Table of mean nearest-neighbour distance, density and Fermi velocity: crystals that contain manganese

Unnamed-code calculations with PBEsol gave the mean nearest-neighbour distance, density and Fermi velocity of the 18 crystals that contain manganese set out in the table.

| crystal | mean nearest-neighbour distance (Å) | density (g/cm³) | mean Fermi velocity (×10⁵ m/s) |
|---|---|---|---|
| NbMnInCo (F-43m) | 2.6338 | 9.492 | 1.596 |
| CaMnBiBr (Pmm2) | 2.7733 | 5.585 | 1.823 |
| MnCoNiPt (Pmm2) | 2.4729 | 12.435 | 2.309 |
| MnFeCo2 (Pmmm) | 2.4080 | 9.356 | 2.544 |
| MnW (CsCl type) | 2.5716 | 15.144 | 2.892 |
| MnPd3 (Cu3Au type) | 2.7254 | 10.852 | 3.152 |
| MnCo (WC type) | 2.4046 | 9.429 | 3.176 |
| MnFe3 (P-6m2) | 2.3858 | 9.304 | 3.220 |
| MnCo2Sb (Heusler) | 2.5677 | 9.383 | 3.643 |
| HfVMn2 (Heusler) | 2.5822 | 10.627 | 3.684 |
| MnRh2Sn (Heusler) | 2.6867 | 10.552 | 4.117 |
| Mn2NiPd (P4/mmm) | 2.5413 | 8.717 | 4.329 |
| MnPtSn (half-Heusler) | 2.6495 | 10.691 | 5.118 |
| MnAg (CsCl type) | 2.7357 | 8.576 | 5.479 |
| MnCuSb (half-Heusler) | 2.5868 | 7.484 | 5.618 |
| MnPd2Ge (Heusler) | 2.6496 | 9.868 | 5.694 |
| MnS (rock salt) | 2.4714 | 4.785 | 5.769 |
| MnCoIrGe (F-43m) | 2.5464 | 12.369 | 5.828 |

In this table there is no clear relation between density and mean nearest-neighbour distance. For mean nearest-neighbour distance, the extremes are CaMnBiBr at 2.7733 Å and MnFe3 at 2.3858 Å, the former being the largest and the latter the smallest in the set. Not all of these crystals need exist outside calculations. Some are purely hypothetical, and these results say nothing about whether they can be made.